## Computed longitudinal speed of sound and transverse speed of sound for crystals that contain platinum

This report covers 8 crystals that contain platinum. Their longitudinal speed of sound and transverse speed of sound were obtained from SevenNet-l3i5 calculations carried out in SevenNet 0.13.0 and are given in the following table.

```
crystal	longitudinal speed of sound (km/s)	transverse speed of sound (km/s)
Ti2NiPtSi2 (Pmn2_1)	5.774	2.901
MnFeNi9Pt (Amm2)	5.430	2.704
Co4NiCu2Pt (P2/m)	5.281	2.578
V2NiPt5Si8 (Pm)	5.037	2.310
Fe3Ni3Pt2 (P-4m2)	4.467	2.024
CoNiCu3Pt (P4mm)	4.442	2.049
MnFePt6 (P4/mmm)	4.304	2.181
LaNi2Pt3 (Cmmm)	4.108	2.054
```

In general, the higher the longitudinal speed of sound, the higher the transverse speed of sound, with some exceptions. The comparison of Fe3Ni3Pt2 with MnFePt6 runs against this tendency. Although the longitudinal speed of sound of Fe3Ni3Pt2 is higher, at 4.467 km/s compared with 4.304 km/s, its transverse speed of sound of 2.024 km/s is lower than the 2.181 km/s of MnFePt6. The values of longitudinal speed of sound are bounded by those of Ti2NiPtSi2 and LaNi2Pt3, at 5.774 km/s and 4.108 km/s respectively.